Calculated electron affinity, minimum direct gap and ionisation energy of films with (0001) faces

For 12 films with (0001) faces, electron affinity, minimum direct gap and ionisation energy were calculated with LDA using Quantum ESPRESSO. The results are given below. Structures used here come from an earlier relaxation with PBEsol.

| crystal | crystal structure | film | electron affinity (eV) | minimum direct gap (eV) | ionisation energy (eV) |
|---|---|---|---|---|---|
| YOF(0001) | R-3m | 6.3 Å | 2.013 | 5.1 | 6.70 |
| Al2O3(0001) | R-3c | 10.8 Å | 2.110 | 4.8 | 6.92 |
| Na3Sb(0001) | P6_3/mmc | 4.7 Å | 2.417 | 0.5 | 2.95 |
| MgTiO3(0001) | – | 9 Å, Mg at the surface | 2.725 | 3.6 | 6.33 |
| MgTi2SnO6(0001) | – | 9 Å, Sn at the surface | 3.226 | 3.0 | 6.06 |
| Ge(0001) | P6_3/mmc | 6.6 Å, H-capped | 4.144 | 0.6 | 4.74 |
| Ga2O3(0001) | R-3c | 11.2 Å | 4.396 | 2.8 | 7.20 |
| Sb(0001) | R-3m | 3.7 Å | 4.415 | 0.9 | 5.31 |
| Ge15Sb2N18(0001) | – | 8 Å, Sb at the surface | 4.646 | 0.7 | 5.35 |
| Si3N4(0001) | P6_3/m | 4.4 Å | 4.853 | 1.4 | 6.11 |
| SiO2(0001) | P3_221 | 12.7 Å | 4.953 | 3.8 | 8.64 |
| Ge3N4(0001) | P6_3/m | 6.2 Å | 5.331 | 1.2 | 6.53 |

Of all entries, YOF(0001) shows the largest minimum direct gap (5.1 eV) and Na3Sb(0001) the smallest (0.5 eV). Where the ionisation energy is higher, the minimum direct gap is usually larger too.

Compared with MgTi2SnO6(0001), Ge3N4(0001) has a higher ionisation energy (6.53 eV against 6.06 eV) but a smaller minimum direct gap (1.2 eV against 3.0 eV), contrary to the tendency. The 6 crystals that contain oxygen have a mean minimum direct gap of 3.8 eV. For the others the mean is 0.9 eV.